# Volume per atom, maximum zone-centre phonon frequency without LO shift, shear modulus and elastic constant C44 of crystals that contain arsenic

The values of volume per atom, maximum zone-centre phonon frequency without LO shift, shear modulus and elastic constant C44 in this table are calculated, not measured. They come from MACE-MPA-0 runs in MACE 0.3.16 for 12 crystals that contain arsenic.

```
crystal         structure  volume per atom (Å³)  max. phonon at Γ, no LO shift (cm⁻¹)  shear modulus (GPa)  C44 (GPa)
ZrCoAs       half-Heusler                  16.6                                243.89                   86         86
Al4GaSb2As3           R3m                  25.8                                343.43                   28         24
SrMnCoAs2           I-4m2                  18.9                                250.42                   30         35
Al8Sb3As3P2          P3m1                  24.9                                419.13                   31         29
La3Pd3As4           I-43d                  22.9                                160.29                   16         15
Hf5As4C              R-3m                  18.1                                374.88                   74        101
Al4As3P             P-43m                  22.6                                368.69                   38         51
PbSbAsO6             P312                  14.3                                656.24                   47         36
In5As4N               R3m                  26.7                                507.53                   20         18
Al6GaAs6P             R3m                  23.0                                378.03                   36         32
B5As2P3               R3m                  12.6                                575.03                   93         83
Ga2InAsP2            P3m1                  23.8                                350.23                   34         30
```

The elastic constant C44 ranges from 15 GPa for La3Pd3As4 to 101 GPa for Hf5As4C. In this table, the elastic constant C44 tends to be higher where the shear modulus is higher. Compare B5As2P3 with Hf5As4C. The shear modulus of B5As2P3 is higher, at 93 GPa versus 74 GPa. Its elastic constant C44, at 83 GPa versus 101 GPa, is lower all the same.